### Log entry, point defects in crystals that contain hafnium: maximum shift of a host atom, maximum gap near the Fermi level and outward shift of the neighbours

What follows are 9 point defects in crystals that contain hafnium with their maximum shift of a host atom, maximum gap near the Fermi level and outward shift of the neighbours. Every value comes from our own r2SCAN calculations in VASP 6.6.1.

| crystal | crystal structure | defect | max. shift of a host atom (Å) | max. gap near the Fermi level (eV) | mean outward shift of neighbours (Å) |
|---|---|---|---|---|---|
| HfTiO4 | Pmc2_1 | Ti-on-Hf antisite, cell of 24 atoms | 0.304 | 3.11 | -0.10 |
| Hf2Sn2TeS7 | Cm | S vacancy (site 3 of 5), cell of 23 atoms | 0.493 | 0.58 | 0.11 |
| Zr2HfTiO8 | I-4 | Hf-on-Zr antisite (8-fold site), cell of 24 atoms | 0.024 | 3.82 | -0.02 |
| HfSi3Ge2N8 | C2 | Si vacancy (site 1 of 2), cell of 27 atoms | 1.701 | 1.34 | -0.45 |
| ThHf2O6 | P-31m | O vacancy, cell of 26 atoms | 0.073 | 3.12 | 0.02 |
| HfSiC2 | P3m1 | Si-on-Hf antisite (site 2 of 3), cell of 36 atoms | 0.317 | 1.16 | -0.20 |
| HfGe2SnO8 | Cmm2 | O vacancy (site 2 of 4), cell of 23 atoms | 0.538 | 1.55 | -0.04 |
| Hf4Ti2SiGeO16 | P-4m2 | Ti-on-Hf antisite (site 1 of 3), cell of 24 atoms | 0.045 | 2.71 | -0.03 |
| Zr3HfO8 | Amm2 | Hf-on-Zr antisite (site 1 of 2), cell of 24 atoms | 0.025 | 4.71 | -0.02 |

- The largest maximum shift of a host atom belongs to the Si vacancy in HfSi3Ge2N8, with 1.701 Å, and the smallest maximum shift of a host atom to the Hf-on-Zr antisite in Zr2HfTiO8, with 0.024 Å.
- If you sort by maximum gap near the Fermi level, you will see the maximum shift of a host atom fall as the maximum gap near the Fermi level rises for most of the crystals, though not for every one.
- An exception to watch for is the Si vacancy in HfSi3Ge2N8. Its maximum gap near the Fermi level of 1.34 eV is above the 0.58 eV of the S vacancy in Hf2Sn2TeS7, and still its maximum shift of a host atom (1.701 Å) is larger than that of the S vacancy in Hf2Sn2TeS7 (0.493 Å).
- Split the table in two: the 6 crystals that contain oxygen average 0.168 Å in maximum shift of a host atom, and the rest average 0.837 Å.